Calculated volume per atom, density and minimum direct gap for 6 crystals of space group P4mm that contain oxygen follow. Method: PW91, program: SIESTA.

| crystal | volume per atom (Å³) | density (g/cm³) | minimum direct gap (eV) |
|---|---|---|---|
| Ba2SrTi3O9 | 12.954 | 5.6 | 2.33 |
| BaTiO3 | 13.298 | 5.8 | 2.29 |
| HfTiPb2O6 | 13.720 | 8.9 | 2.05 |
| BaCaTi2O6 | 12.621 | 4.9 | 1.97 |
| Mg2ZnCdO4 | 11.014 | 5.5 | 1.95 |
| BaSrTi2O6 | 12.682 | 5.5 | 1.86 |

The largest volume per atom in the table belongs to HfTiPb2O6 (13.720 Å³), the smallest to Mg2ZnCdO4 (11.014 Å³). As a rule, the volume per atom is larger in crystals whose density is higher. Mg2ZnCdO4 and BaCaTi2O6 go against this tendency. Mg2ZnCdO4 has the higher density (5.5 g/cm³ against 4.9 g/cm³), yet its volume per atom is smaller: 11.014 Å³ against 12.621 Å³. To get density in g/cm³, divide the mean atomic mass in u by the volume per atom in Å³ and multiply by 1.6605.